This table holds calculated lattice parameter c and mean nearest-neighbour distance for 9 crystals of space group Pbam. The method is PBE, the program GPAW.

| crystal | c (Å) | mean nearest-neighbour distance (Å) |
|---|---|---|
| KCO2 | 3.499 | 1.662 |
| Nb2O5 | 3.575 | 1.843 |
| Ta2O5 | 3.613 | 1.874 |
| S | 2.541 | 1.998 |
| Cd2SnO4 | 3.233 | 2.152 |
| Sr2HfO4 | 3.379 | 2.228 |
| Nb2S5 | 4.021 | 2.292 |
| Ta2S5 | 4.021 | 2.305 |
| Se | 2.798 | 2.376 |

The lattice parameter c does not follow the mean nearest-neighbour distance in any clear way here.